Table of band gaps for crystals with the zinc-blende structure

Calculations with r2SCAN in GPAW 26.7.0 yield the band gaps of the 6 crystals with the zinc-blende structure in the table. The crystal structures had been relaxed beforehand with PBE. The mean atomic mass comes from the formula, not from the calculations.

| crystal | band gap (eV) | mean atomic mass (u) |
|---|---|---|
| InN | 0.00 | 64 |
| InAs | 0.00 | 95 |
| BP | 1.43 | 21 |
| InSb | 0.00 | 118 |
| InP | 0.85 | 73 |
| BeO | 7.74 | 13 |

A higher mean atomic mass mostly goes with a smaller band gap. A counterexample is InP, whose mean atomic mass of 73 u is higher than the 64 u of InN, while its band gap, 0.85 eV, is larger than the 0.00 eV found for InN.